Longitudinal speed of sound, Young's modulus and elastic constant C13, calculated for crystals that contain silver

This brief covers 15 crystals that contain silver. Their longitudinal speed of sound, Young's modulus and elastic constant C13 were calculated with SevenNet-0, run in SevenNet.

```
crystal	structure	longitudinal speed of sound (km/s)	Young's modulus (GPa)	C13 (GPa)
AlCo2Ag	P-6m2	4.74	118.9	58.5
LiTaNbAgO6	R3	4.78	102.3	67.0
TiCo2Ag	P-6m2	4.80	98.8	98.9
NiCu2Ag	P4mm	4.38	84.2	131.5
Li3AgO3	P4_2/mnm	5.32	80.2	46.2
TiAl2Ag	P4/mmm	4.81	69.4	79.6
NaAgO	P4/mmm	4.16	67.8	27.8
YAgSeO	R3m	3.84	54.8	53.3
Mg2GaAgS4	I-42m	4.92	49.3	46.8
ZnAgPO4	I-4	4.11	48.1	39.5
ZnAgAsO4	I-4	3.81	45.2	37.1
ZnAg2PbS4	I-42m	3.54	20.0	53.6
CuAgCl2	P3m1	3.45	20.0	39.3
InAgAu2	I-4m2	2.82	12.9	92.7
AgHF2	R-3m	3.11	10.2	36.3
```

Of all the entries, AlCo2Ag has the highest Young's modulus, at 118.9 GPa. The lowest Young's modulus, 10.2 GPa, is found for AgHF2. On the whole, the Young's modulus rises with the longitudinal speed of sound. For Mg2GaAgS4 and NiCu2Ag the order is different: Mg2GaAgS4 has the higher longitudinal speed of sound (4.92 km/s versus 4.38 km/s), while its Young's modulus (49.3 GPa) is lower than that of NiCu2Ag (84.2 GPa). The longitudinal speed of sound is almost equal for AlCo2Ag and TiAl2Ag, at 4.74 km/s and 4.81 km/s, yet their Young's modulus differs clearly, 118.9 GPa against 69.4 GPa.